## Mean nearest-neighbour distance, density of states near the Fermi level and formation energy of crystals that contain calcium

Here we give the mean nearest-neighbour distance, density of states near the Fermi level and formation energy for 15 crystals that contain calcium. These are calculated values, obtained with PBEsol in VASP.

| crystal | structure | mean nearest-neighbour distance (Å) | DOS within 0.2 eV of the Fermi level (states/eV per atom) | formation energy (eV/atom) |
|---|---|---|---|---|
| Ca2ScVO6 | P4/mmm | 2.0420 | 0.105 | -2.9092 |
| Ca2FeO3 | Immm | 2.0262 | 0.499 | -2.4146 |
| CaTi2S4 | P2/m | 2.4701 | 0.614 | -1.6604 |
| CaRh2P2 | I4/mmm | 2.4497 | 0.568 | -1.0372 |
| CaMn2S3 | P-3m1 | 2.5925 | 0.411 | -0.9794 |
| CaMnNiP2 | I-4m2 | 2.3736 | 0.587 | -0.8848 |
| Ca2Pd2Ge | Fdd2 | 2.6957 | 0.324 | -0.7848 |
| SrCaPd4As4 | C2/m | 2.6562 | 0.381 | -0.7767 |
| BaCaAu2Si2 | Pmm2 | 2.7285 | 0.565 | -0.6024 |
| CaCdPd2 | Heusler | 2.8784 | 0.446 | -0.5210 |
| CaAl2Ge2 | P-3m1 | 2.6286 | 0.122 | -0.4133 |
| CaCoNiSb2 | I-4m2 | 2.6439 | 0.817 | -0.4102 |
| BaCaSi4 | P2/m | 2.6229 | 0.230 | -0.3926 |
| CaAg | Cmcm | 2.9745 | 0.580 | -0.3056 |
| Ca2Ga3Pb3 | P-4m2 | 3.1911 | 0.421 | -0.2966 |

The mean nearest-neighbour distance ranges from 2.0262 Å for Ca2FeO3 to 3.1911 Å for Ca2Ga3Pb3. Sorting the table by mean nearest-neighbour distance shows the formation energy mostly increasing along with it. Ca2Pd2Ge goes against the trend when set beside BaCaSi4. Its mean nearest-neighbour distance is larger, 2.6957 Å against 2.6229 Å, while its formation energy is lower, -0.7848 eV/atom against -0.3926 eV/atom. The same kind of exception appears for BaCaAu2Si2 and CaCoNiSb2. With 2.7285 Å, BaCaAu2Si2 has a larger mean nearest-neighbour distance than CaCoNiSb2, which has 2.6439 Å. Even so, the formation energy of BaCaAu2Si2 (-0.6024 eV/atom) is lower than that of CaCoNiSb2 (-0.4102 eV/atom).